# Table of ionisation energy, surface energy, electron affinity and band gap for films that contain potassium

This table covers 11 films that contain potassium. For each crystal it gives the ionisation energy, surface energy, electron affinity and band gap. The values come from calculations with PBE, run in CP2K.

```
crystal            crystal structure    film  ionisation energy (eV)  surface energy (J/m²)  electron affinity (eV)  band gap (eV)
RbKGeF6(11-20)                  P3m1   8.8 Å                     7.9                   0.33                    2.74           5.16
KLaTi2O6(100)                  I-42m   8.3 Å                     5.9                   0.82                    3.70           2.21
K2NaCl3(11-20)                 P-3m1   8.6 Å                     5.9                   0.26                    1.60           4.29
K2PtF6(10-10)                  P-3m1  15.3 Å                     5.8                   0.19                    3.37           2.43
KCl(110)                   CsCl type  13.6 Å                     5.6                   0.19                    1.34           4.22
K2BrCl(11-20)                   R-3m   6.9 Å                     5.5                   0.25                    1.75           3.71
KInTe2(101)                   I4/mcm   8.5 Å                     4.8                   0.30                    3.41           1.34
K2Si2Pb2O7(10-10)                P-3   5.0 Å                     4.7                   0.45                    1.39           3.35
KNaSe(100)                      Pnma   8.1 Å                     3.5                   0.41                    1.80           1.68
KNa2AuO2(001)                   Pnnm   4.0 Å                     2.2                   0.35                    0.76           1.43
K2PdAs2(100)                    Cmcm   6.6 Å                     1.8                   0.19                    1.31           0.44
```

In most cases, the crystal with the larger band gap also has the higher ionisation energy. K2BrCl(11-20) and KLaTi2O6(100) go against this tendency. The band gap of K2BrCl(11-20) is larger, at 3.71 eV against 2.21 eV. Yet its ionisation energy is lower, at 5.5 eV against 5.9 eV. RbKGeF6(11-20) has the highest ionisation energy in the table, at 7.9 eV. K2PdAs2(100) has the lowest, at 1.8 eV.